This table collects the formation energy and band gap of 6 crystals that contain cadmium. Each value was calculated in Quantum ESPRESSO with PBEsol.

```json
[
  {"crystal": "CdAg2GeSe4", "structure": "Aem2", "formation energy (eV/atom)": -0.254, "band gap (eV)": 0.00},
  {"crystal": "CdHg3Te3Se", "structure": "P4/mmm", "formation energy (eV/atom)": -0.112, "band gap (eV)": 0.00},
  {"crystal": "Mg3CdHg4O8", "structure": "Pm", "formation energy (eV/atom)": -1.189, "band gap (eV)": 0.21},
  {"crystal": "ZnCdGe4O10", "structure": "Amm2", "formation energy (eV/atom)": -1.538, "band gap (eV)": 1.32},
  {"crystal": "Cd5SeS4", "structure": "I-4m2", "formation energy (eV/atom)": -0.610, "band gap (eV)": 0.81},
  {"crystal": "ZnCd4Se3S2", "structure": "Imm2", "formation energy (eV/atom)": -0.605, "band gap (eV)": 0.68}
]
```

In general, a larger band gap goes with a lower formation energy, although the trend is not strict. One counterexample is Cd5SeS4, whose band gap of 0.81 eV is larger than that of Mg3CdHg4O8 (0.21 eV). Its formation energy of -0.610 eV/atom is nevertheless higher than the -1.189 eV/atom found for Mg3CdHg4O8.